### Calculated basal-plane phonon-limited resistivity at 300 K and electron–phonon coupling constant of crystals of four elements

For 10 crystals of four elements, the table gives the basal-plane phonon-limited resistivity at 300 K and electron–phonon coupling constant, as calculated with PBEsol in the unnamed plane-wave code. The mean atomic mass follows directly from the formula and was not calculated.

| crystal | structure | mean atomic mass (u) | basal-plane phonon-limited resistivity at 300 K (μΩ cm) | electron–phonon coupling λ |
|---|---|---|---|---|
| Ti4Al2CN | P-3m1 | 33.9 | 25 | 0.413 |
| Ti2NbCN2 | P3m1 | 38.1 | 24 | 0.749 |
| HfTi2C2N | P-3m1 | 52.0 | 14 | 0.361 |
| V3WSi2C2 | P3m1 | 52.1 | 31 | 0.599 |
| ZrTi2WC4 | I-4m2 | 52.4 | 41 | 0.819 |
| Nb2Mo2CN3 | P3m1 | 54.0 | 12 | 0.346 |
| Zr2HfTiN4 | I-4m2 | 58.1 | 18 | 0.836 |
| TaNb2CN2 | P3m1 | 67.8 | 14 | 0.268 |
| TaNbCN | P3m1 | 75.0 | 23 | 0.540 |
| BaIn2AuGe | I4mm | 127.3 | 19 | 0.382 |

Range of the basal-plane phonon-limited resistivity at 300 K: from 12 μΩ cm for Nb2Mo2CN3 to 41 μΩ cm for ZrTi2WC4. The electron–phonon coupling constant tends to be larger where the basal-plane phonon-limited resistivity at 300 K is higher. Ti4Al2CN and Zr2HfTiN4 go against this. Ti4Al2CN has the higher basal-plane phonon-limited resistivity at 300 K (25 μΩ cm against 18 μΩ cm), yet its electron–phonon coupling constant is smaller: 0.413 against 0.836. Mean basal-plane phonon-limited resistivity at 300 K: 19 μΩ cm for the 7 crystals that contain nitrogen, 30 μΩ cm for the rest.